### Computed change in volume per atom, distance to the site's neighbours, maximum atomic spin moment and gap between filled and empty levels across point defects in crystals that contain aluminium

This table summarizes change in volume per atom, distance to the site's neighbours, maximum atomic spin moment and gap between filled and empty levels of 11 point defects in crystals that contain aluminium, as computed at the PBE level with the unnamed code.

| crystal | crystal structure | defect | change in volume (%) | mean distance to neighbours (Å) | max. spin moment of an atom (μB) | gap between filled and empty levels (eV) |
|---|---|---|---|---|---|---|
| MnAlO3 | P-1 | N-doped, cell of 30 atoms | -1.0 | 1.907 | 3.092 | 0.661 |
| VCr2AlO6 | R3 | Ga-doped, cell of 40 atoms | 0.9 | 2.016 | 2.442 | 0.171 |
| NbAlO4 | C2/m | N-doped, cell of 48 atoms | 0.4 | 2.074 | 0.535 | 0.778 |
| Mg3AlGaO6 | R3m | N-doped, cell of 44 atoms | 0.4 | 1.858 | 0.522 | 0.954 |
| Zn2Al3InO8 | Cm | Au-doped, cell of 28 atoms | 2.0 | 2.222 | 0.250 | 0.238 |
| Al3GaO6 | Cm | Cd-doped, cell of 40 atoms | 3.2 | 2.091 | 0.231 | 0.000 |
| Al3GaIn2N6 | P3m1 | Si-doped, cell of 36 atoms | 4.5 | 2.418 | 0.220 | 0.000 |
| Al2S3 | Cc | Cl-doped, cell of 30 atoms | 1.7 | 2.444 | 0.219 | 0.222 |
| LuScAl2O6 | P-3m1 | Cl-doped, cell of 30 atoms | 4.4 | 2.210 | 0.151 | 0.000 |
| Al2GaInO6 | Cm | Cd-doped, cell of 30 atoms | 4.9 | 2.301 | 0.140 | 0.000 |
| AlN | zinc blende | Cd-doped, cell of 54 atoms | 1.7 | 2.164 | 0.123 | 0.000 |

Where the change in volume per atom is larger, the gap between filled and empty levels is usually smaller. This does not hold for Au-doped Zn2Al3InO8 and Ga-doped VCr2AlO6: Au-doped Zn2Al3InO8 has the larger change in volume per atom (2.0 % against 0.9 %), but its gap between filled and empty levels is larger (0.238 eV against 0.171 eV).